In this example we computed the mean nearest-neighbour distance and work function of 9 films with (0001) faces. Every calculation used PBE and was run in VASP.

| crystal | crystal structure | film | mean nearest-neighbour distance (Å) | work function (eV) |
|---|---|---|---|---|
| EuCd2As2(0001) | P-3m1 | 21.8 Å | 2.81 | 3.36 |
| Pt2Si3(0001) | P6_3/mmc | 12.1 Å | 2.45 | 4.34 |
| LiHg3(0001) | P6_3/mmc | 9.6 Å | 3.06 | 3.88 |
| FeRu(0001) | – | 9 Å, Fe at the surface | 2.58 | 4.43 |
| Co(0001) | – | 12 Å, Co at the surface | 2.43 | 4.92 |
| NiRu(0001) | – | 9 Å, Ni at the surface | 2.53 | 4.78 |
| Co5Pd2(0001) | – | 14 Å, Pd at the surface | 2.47 | 4.99 |
| Mg3Au(0001) | P6_3/mmc | 8.6 Å | 2.78 | 3.19 |
| Sm(0001) | R-3m | 6.1 Å | 3.67 | 2.89 |

The largest mean nearest-neighbour distance in the table belonged to Sm(0001), with 3.67 Å, and the smallest to Co(0001), with 2.43 Å. As a rule, a larger work function went along with a smaller mean nearest-neighbour distance in this table. The rule was a tendency, and it had exceptions. The trend did not hold for every pair. LiHg3(0001) had the larger work function (3.88 eV against 3.19 eV), yet its mean nearest-neighbour distance (3.06 Å) was larger than that of Mg3Au(0001) (2.78 Å).